### Density of states near the Fermi level and lattice parameter a across crystals of space group P4_2/mmc

For each of 6 crystals of space group P4_2/mmc, we calculated the density of states near the Fermi level and lattice parameter a with PBE, using VASP.

| crystal | DOS within 0.2 eV of the Fermi level (states/eV per atom) | a (Å) |
|---|---|---|
| PdSe | 0.241 | 3.7709 |
| MnO | 0.524 | 3.0135 |
| CuS | 0.398 | 3.4981 |
| CuSe | 0.362 | 3.7056 |
| CuO | 0.553 | 2.9524 |
| SrInN | 0.490 | 4.3455 |

Where the density of states near the Fermi level is higher, the lattice parameter a is usually smaller. The rule does not hold for every pair. Although SrInN has the higher density of states near the Fermi level (0.490 states/eV per atom, compared with 0.362 states/eV per atom for CuSe), its lattice parameter a of 4.3455 Å is larger than the 3.7056 Å of CuSe. The density of states near the Fermi level drops steadily as we move down the group in CuO 0.553 states/eV per atom, CuS 0.398 states/eV per atom, CuSe 0.362 states/eV per atom.